## Substitution energy and density of states near the Fermi level for a set of bismuth-doped crystals that contain tellurium: calculated values

Listed below are 14 bismuth-doped crystals that contain tellurium together with their substitution energy and density of states near the Fermi level. Each value is the result of an rVV10 calculation performed in the unnamed code.

| crystal | crystal structure | defect | substitution energy (eV) | DOS within 0.4 eV of the Fermi level (states/eV per atom) |
|---|---|---|---|---|
| In3Te4 | R-3m | Bi-doped, cell of 28 atoms | 0.3 | 0.3 |
| Ta2W2TeS7 | P3m1 | Bi-doped, cell of 36 atoms | 2.3 | 0.4 |
| HfPtTe2Se2 | P3m1 | Bi-doped, cell of 24 atoms | 0.5 | 0.4 |
| W2Mo2Te7Se | Pm | Bi-doped, cell of 24 atoms | 1.0 | 0.4 |
| WMoTe4 | P2_1/m | Bi-doped, cell of 24 atoms | 1.8 | 0.5 |
| AuGe2SbTe5 | P3m1 | Bi-doped, cell of 36 atoms | −0.2 | 0.5 |
| Hf2Te3Se | P3m1 | Bi-doped, cell of 24 atoms | 1.6 | 0.5 |
| Zr3TiTe7Se | P3m1 | Bi-doped, cell of 36 atoms | 1.4 | 0.5 |
| ZrSnTe4 | P-3m1 | Bi-doped, cell of 24 atoms | 0.2 | 0.5 |
| Sn3Te4 | R-3m | Bi-doped, cell of 28 atoms | 0.1 | 0.5 |
| TiTe2 | CdI2 type | Bi-doped, cell of 27 atoms | 2.4 | 0.6 |
| ZrMo3Te8 | Pm | Bi-doped, cell of 24 atoms | 0.6 | 0.6 |
| HfWTe2S2 | P3m1 | Bi-doped, cell of 24 atoms | 1.1 | 0.6 |
| MgSiTe3 | R3m | Bi-doped, cell of 35 atoms | −0.4 | 0.6 |

The substitution energy ranges from −0.4 eV for Bi-doped MgSiTe3 to 2.4 eV for Bi-doped TiTe2. For the crystals listed, the substitution energy gives no reliable indication of the density of states near the Fermi level. The 4 crystals that contain tungsten have a mean substitution energy of 1.6 eV, compared with 0.7 eV for the remaining ones. Only neutral defects are considered, and the energies refer to exchange of atoms with the pure elements.